This table gives calculated values of net spin moment per atom and formation energy for 15 crystals that contain bismuth. The calculations were done with PBE in VASP. The mean atomic mass in the table is not a result of the calculations. It follows directly from the chemical formula.

```
crystal,structure,net moment per atom (μB),mean atomic mass (u),formation energy (eV/atom)
AlFeBi2O6,R-3,0.500,59.7,-1.60
LaRuBi2O6,R3,0.100,75.4,-1.54
CaFePbBiO6,F-43m,0.294,60.8,-1.37
La3GdPt4Bi4,P-43m,0.584,182.5,-1.04
DyBi,rock salt,2.387,185.7,-0.83
Sc10CrBi5,I422,0.008,96.7,-0.43
BaNiBi,Pnma,0.000,135.0,-0.37
Ni6Pd14Bi6Sb,R-3,0.000,119.2,-0.09
Zr12Mn5Bi,Immm,0.018,87.7,-0.07
Ni4SnBi12,Im-3,0.000,168.3,0.01
FeRhBiAs,P3m1,0.498,110.7,0.03
Mn2Cu9Bi3,Amm2,0.555,93.5,0.19
HfV4Bi9,P4/n,0.000,161.6,0.23
Fe4NiBi2,I4/mcm,1.584,100.0,0.28
Cr3BiC,Cmcm,0.000,75.4,0.28
```

Sorting the table by formation energy does not put the net spin moment per atom into any recognisable order. It is worth remembering that not all of these crystals need to be makeable, and calculations of this kind cannot tell us which are. Some exist only on paper.